### Results for crystals of two elements: volume per atom and shear modulus

This table holds calculated values of volume per atom and shear modulus for 12 crystals of two elements. The calculations used PBE+D3(BJ) and were run in VASP.

```
crystal	structure	volume per atom (Å³)	shear modulus (GPa)
RuSe2	Pnnm	18.137	86
GaAs	zinc blende	22.910	42
AsI3	R-3	36.204	10
CsI	CsCl type	47.581	8
CaH2	fluorite	12.804	34
VI2	CdI2 type	30.683	13
Sb2Te3	Pnma	31.648	12
TiS3	P2_1/m	17.770	28
WO2	rutile	11.171	152
ZnCl2	P4_2/nmc	24.078	9
CdSe	zinc blende	28.691	14
As2Te3	C2/m	27.413	26
```

Of all entries, WO2 has the highest shear modulus, 152 GPa, and CsI the lowest, 8 GPa. In most pairs of crystals, the one with the higher shear modulus has the smaller volume per atom. VI2 and ZnCl2 go against this tendency. VI2 has the higher shear modulus (13 GPa against 9 GPa), yet its volume per atom, 30.683 Å³, is larger than that of ZnCl2, 24.078 Å³.